Below, 11 crystals that contain nickel with their Young's modulus and elastic constant C44, each value calculated at the SevenNet-l3i5 level in SevenNet.

```
crystal,Young's modulus (GPa),C44 (GPa)
Ni9PdPt2 (P4/mmm),187,92
NiSi2 (fluorite),50,23
HfTiNiSi2 (I-4m2),85,48
FeNi4Pt2 (R-3m),185,55
Ti2Al8NiCu (P4/mmm),114,52
Fe2CoNi (I4/mmm),194,152
MnFeNi (I4mm),289,162
Co3Ni3Ru2 (P-4m2),272,149
AlNi (CsCl type),124,75
Co2NiCu3 (P4/mmm),171,108
Mn2NiTe4 (spinel),47,18
```

There is a positive tendency between Young's modulus and elastic constant C44. Where the Young's modulus is higher, the elastic constant C44 is mostly higher too. Compare Ni9PdPt2 with Co2NiCu3: Young's modulus 187 GPa against 171 GPa, so Ni9PdPt2 has the higher Young's modulus. Its elastic constant C44, 92 GPa, is still lower than the 108 GPa of Co2NiCu3. The 3 crystals that contain cobalt have a mean elastic constant C44 of 136 GPa, the rest a mean of 66 GPa.